Collected below are the Young's modulus, elastic constant C44, Debye temperature and mean nearest-neighbour distance of 9 crystals that contain gallium, obtained from PET-MAD-S 1.6 calculations carried out with UPET.

| crystal | structure | Young's modulus (GPa) | C44 (GPa) | elastic Debye temperature (K) | mean nearest-neighbour distance (Å) |
|---|---|---|---|---|---|
| V2GaC | R-3m | 252.1 | 104 | 579 | 2.1865 |
| Sc4AlGa3N8 | P-4 | 166.3 | 85 | 545 | 1.9821 |
| Ga2Mo | P6_3/mmc | 136.2 | 82 | 333 | 2.4985 |
| Mg3GaN | Pm-3m | 120.6 | 66 | 506 | 2.3068 |
| GaIn2P3 | P3m1 | 91.2 | 32 | 322 | 2.4546 |
| Ga2In2SbAs3 | R3m | 73.9 | 25 | 254 | 2.5350 |
| Ga2In2N3F3 | R3 | 119.8 | 24 | 397 | 1.9775 |
| AlGaAg2Se4 | I-4 | 48.2 | 23 | 211 | 2.4674 |
| BaGaGeF | P4/nmm | 49.4 | 16 | 217 | 2.6352 |

Within this set, BaGaGeF shows the largest mean nearest-neighbour distance and Ga2In2N3F3 the smallest. Crystals with a higher Debye temperature tend to have a smaller mean nearest-neighbour distance. Counter to this trend, the Debye temperature of V2GaC (579 K) is higher than that of Ga2In2N3F3 (397 K), and yet the mean nearest-neighbour distance of V2GaC (2.1865 Å) is larger than that of Ga2In2N3F3 (1.9775 Å). A further exception is provided by Ga2In2SbAs3 and AlGaAg2Se4. Although Ga2In2SbAs3 has the higher Debye temperature (254 K against 211 K), its mean nearest-neighbour distance is larger than that of AlGaAg2Se4 (2.5350 Å against 2.4674 Å).